The table lists the mean nearest-neighbour distance and density of 16 crystals of space group Fmm2, calculated with PET-MAD-S 1.6 in UPET 0.3.1. Unlike the other columns, the mean atomic mass was not calculated but taken from the formula.

| crystal | mean atomic mass (u) | mean nearest-neighbour distance (Å) | density (g/cm³) |
|---|---|---|---|
| Mg6BiSbAs2 | 62.64 | 2.73 | 3.9 |
| LuYCl3F3 | 53.40 | 2.30 | 3.3 |
| Ag2HgSnTe4 | 130.68 | 2.79 | 6.4 |
| Ti3TaZn2Si2 | 63.94 | 2.74 | 7.1 |
| TaNb7N8 | 58.96 | 2.23 | 9.0 |
| Ga3InSb2As2 | 89.67 | 2.55 | 5.5 |
| W8SiCN6 | 99.68 | 2.21 | 15.3 |
| ZnGa | 67.55 | 2.42 | 6.5 |
| ScAl3Ga4P8 | 40.79 | 2.38 | 3.2 |
| AlIn3Sb2P2 | 84.61 | 2.54 | 4.9 |
| Cd3BrCl3F2 | 62.39 | 2.36 | 3.7 |
| Cs2PtI3F3 | 99.84 | 2.50 | 4.9 |
| Ba3Ti2O7 | 51.64 | 2.12 | 6.0 |
| ZrHfIn3Au3 | 150.64 | 2.99 | 12.6 |
| Zr4TaNbMo2N8 | 58.92 | 2.21 | 8.8 |
| Cu2HgSnTe4 | 119.60 | 2.65 | 6.5 |

In most cases, the crystals with the larger mean nearest-neighbour distance also have the higher mean atomic mass. A departure from this pattern appears for Mg6BiSbAs2 and W8SiCN6. The mean nearest-neighbour distance is larger for Mg6BiSbAs2 (2.73 Å) than for W8SiCN6 (2.21 Å), yet the mean atomic mass is lower for Mg6BiSbAs2 (62.64 u) than for W8SiCN6 (99.68 u). The largest mean nearest-neighbour distance in the table belongs to ZrHfIn3Au3, at 2.99 Å, and the smallest mean nearest-neighbour distance to Ba3Ti2O7, at 2.12 Å.